## Density, mean nearest-neighbour distance and net spin moment per atom for a set of crystals that contain chlorine

The table lists the density, mean nearest-neighbour distance and net spin moment per atom of 11 crystals that contain chlorine, calculated with PBE in VASP 6.6.1. The mean atomic mass is not a calculated result. It follows from the formula.

```
crystal,structure,mean atomic mass (u),density (g/cm³),mean nearest-neighbour distance (Å),net moment per atom (μB)
MnH4Cl2O2,C2/m,18,2.14,1.39,0.56
Na2NiCl4,Pbam,35,2.68,2.52,0.29
NaZr2CoCl11,C2/m,44,2.76,2.49,0.20
RbVCl3,P6_3/mmc,49,2.92,2.71,0.60
Rb2MoCl6,Fm-3m,53,2.97,2.67,0.22
K2RuBr3Cl3,R3m,58,3.24,2.67,0.22
FeCl2,rutile,42,3.34,2.44,1.33
K2ReBr3Cl3,R3m,68,3.61,2.70,0.33
Cs2Ni2I3Cl3,Cm,87,4.13,2.78,0.40
CeClO,Cmme,64,5.50,2.64,0.00
PrClO,P4/nmm,64,5.65,2.62,0.67
```

Crystals with a higher mean atomic mass mostly have a larger mean nearest-neighbour distance. The tendency does not hold for CeClO against RbVCl3. With a mean atomic mass of 64 u against 49 u, CeClO still has a mean nearest-neighbour distance of 2.64 Å, which is smaller than the 2.71 Å of RbVCl3. Of these, Cs2Ni2I3Cl3 has the largest mean nearest-neighbour distance (2.78 Å) and MnH4Cl2O2 the smallest mean nearest-neighbour distance (1.39 Å).